Mean nearest-neighbour distance and Fermi velocity across crystals that contain aluminium

The table lists mean nearest-neighbour distance and Fermi velocity for 6 crystals that contain aluminium, calculated with PBE in GPAW 26.7.0. The mean atomic mass column follows directly from each formula and was not calculated.

| crystal | structure | mean nearest-neighbour distance (Å) | mean Fermi velocity (×10⁵ m/s) | mean atomic mass (u) |
|---|---|---|---|---|
| AlRu2W | Heusler | 2.653 | 2.5 | 103.24 |
| NbAlW | P-6m2 | 2.692 | 4.4 | 101.24 |
| SrAlGe | P-6m2 | 2.822 | 6.0 | 62.41 |
| AlGa3 | I4/mmm | 2.951 | 14.3 | 59.04 |
| AlFe2Mo | Heusler | 2.535 | 1.8 | 58.66 |
| AlCoCu | half-Heusler | 2.405 | 2.6 | 49.82 |

Where the Fermi velocity is higher, the mean nearest-neighbour distance is mostly larger as well. AlCoCu departs from this. Its Fermi velocity is higher than that of AlRu2W (2.6 ×10⁵ m/s against 2.5 ×10⁵ m/s), yet its mean nearest-neighbour distance is smaller (2.405 Å against 2.653 Å). The mean nearest-neighbour distance is largest for AlGa3, at 2.951 Å, and smallest for AlCoCu, at 2.405 Å.